For 14 crystals that contain carbon, we calculated the volume per atom and density with CHGNet 0.3.0, using the chgnet package, and the results are collected in the table below. The mean atomic mass listed here is fixed by the formula and is therefore not an outcome of the calculations.

```
crystal     structure  mean atomic mass (u)  volume per atom (Å³)  density (g/cm³)
Hf2CN              Pm                    96                 12.13             13.1
TiTa2C3          C2/m                    74                 10.95             11.3
Zr2CN          P4/mmm                    52                 12.74              6.8
SnC            P6_3mc                    65                 16.46              6.6
Nb5C6        P6_3/mcm                    49                 12.36              6.6
Ti3MoCN          Imm2                    44                 12.69              5.8
Ge7C            P-43m                    65                 20.22              5.3
Sc2SeC           R-3m                    45                 16.71              4.5
NiCO3            R-3c                    24                  9.44              4.2
TiC       zinc blende                    30                 13.03              3.8
Si7GeC8          P3m1                    23                 10.70              3.5
SrCaC2O6       Pmc2_1                    25                 12.85              3.2
Si2C             P3m1                    23                 12.63              3.0
NaC          I4_1/acd                    18                 18.23              1.6
```

Within this table, the volume per atom and the density show no clear relation to each other. Density is the mean atomic mass divided by the volume per atom. With the mass in u and the volume in Å³, multiplying the quotient by 1.6605 gives the density in g/cm³. The largest volume per atom in the table belongs to Ge7C (20.22 Å³), and the smallest belongs to NiCO3 (9.44 Å³).